### Density of states near the Fermi level and distance to the site's neighbours across point defects in crystals that contain boron

For 9 point defects in crystals that contain boron, I give the density of states near the Fermi level and distance to the site's neighbours below. These are calculated values, obtained with r2SCAN as implemented in VASP.

\begin{tabular}{lrrrr}
\hline
crystal & crystal structure & defect & DOS within 0.4 eV of the Fermi level (states/eV per atom) & mean distance to neighbours (Å) \\
\hline
LaB6 & Pm-3m & Sr-doped, cell of 56 atoms & 0.13 & 3.0555 \\
AlBSb2 & R3m & Si-doped, cell of 28 atoms & 0.16 & 2.6925 \\
ReB2 & P6\_3/mmc & P-doped, cell of 24 atoms & 0.16 & 1.9820 \\
OsB2 & Pmmn & 12.5\% C & 0.24 & 1.7484 \\
ScB2 & P6/mmm & P-doped, cell of 24 atoms & 0.27 & 1.9442 \\
RuB2 & Pmmn & Ni-doped, cell of 24 atoms & 0.28 & 2.1340 \\
Ta3Nb3B4C2 & P-3m1 & P-doped, cell of 36 atoms & 0.28 & 2.4683 \\
TiCrB4 & P6/mmm & Hf-doped, cell of 24 atoms & 0.31 & 2.4213 \\
VB2 & P6/mmm & 25\% W & 0.39 & 2.3322 \\
\hline
\end{tabular}

In this table, the distance to the site's neighbours and the density of states near the Fermi level show no clear relation. I find the highest density of states near the Fermi level for VB2 with 25% W (0.39 states/eV per atom) and the lowest for Sr-doped LaB6 (0.13 states/eV per atom). For P-doped ReB2 and P-doped ScB2, a near match in distance to the site's neighbours (1.9820 Å, 1.9442 Å) comes with a clear gap in density of states near the Fermi level (0.16 states/eV per atom, 0.27 states/eV per atom).